## Table of electron affinity, band gap and ionisation energy for single layers

The following table holds results for 10 single layers, namely their electron affinity, band gap and ionisation energy. These were computed with HSE03 in VASP. Before these calculations, the structures had been relaxed with a different method, PBEsol.

```
crystal     electron affinity (eV)  band gap (eV)  ionisation energy (eV)
SbAsTeSe2                    4.691            0.8                    5.47
SbAsTe2Se                    4.026            0.9                    4.94
CdSe                         4.384            1.0                    5.40
BiSbTeSe2                    4.644            1.2                    5.83
ZnTe                         3.813            1.7                    5.46
SiGe10P12C                   4.213            1.8                    6.04
PtSe2                        4.222            1.8                    6.06
SiGe5P6                      3.657            2.3                    5.99
PbO                          1.831            3.3                    5.14
MgZnBr4                      3.120            4.7                    7.82
```

Of the crystals in the table, MgZnBr4 has the largest band gap, at 4.7 eV, and SbAsTeSe2 has the smallest, at 0.8 eV. In this table, a larger electron affinity mostly goes along with a smaller band gap. One exception is BiSbTeSe2 compared with SbAsTe2Se: its electron affinity is larger, 4.644 eV against 4.026 eV, but its band gap of 1.2 eV is larger than the 0.9 eV of SbAsTe2Se.